Elastic constant C13, maximum zone-centre phonon frequency without LO shift and lattice parameter c across a set of crystals with the wurtzite structure

The table below lists the elastic constant C13, maximum zone-centre phonon frequency without LO shift and lattice parameter c of 7 crystals with the wurtzite structure. All values were calculated with SevenNet-0 in SevenNet 0.13.0.

| crystal | C13 (GPa) | max. phonon at Γ, no LO shift (cm⁻¹) | c (Å) |
|---|---|---|---|
| InSb | 26 | 153.8 | 7.711 |
| CdSe | 33 | 167.1 | 7.183 |
| InAs | 27 | 189.3 | 7.158 |
| ZnSe | 36 | 195.5 | 6.664 |
| ZnS | 43 | 296.7 | 6.314 |
| AlAs | 38 | 307.4 | 6.666 |
| ZnO | 98 | 515.0 | 5.299 |

Among these crystals, the maximum zone-centre phonon frequency without LO shift is highest for ZnO, where it reaches 515.0 cm⁻¹. It is lowest for InSb, at 153.8 cm⁻¹. The elastic constant C13 and the maximum zone-centre phonon frequency without LO shift tend to go together here. In most cases, a crystal whose elastic constant C13 is higher also has a maximum zone-centre phonon frequency without LO shift that is higher, although there can be exceptions.

CdSe does not follow this pattern. Its elastic constant C13 of 33 GPa is higher than the 27 GPa of InAs, yet its maximum zone-centre phonon frequency without LO shift, 167.1 cm⁻¹, is lower than that of InAs (189.3 cm⁻¹). The 3 crystals that contain zinc have a mean maximum zone-centre phonon frequency without LO shift of 335.7 cm⁻¹, while the rest have a mean of 204.4 cm⁻¹.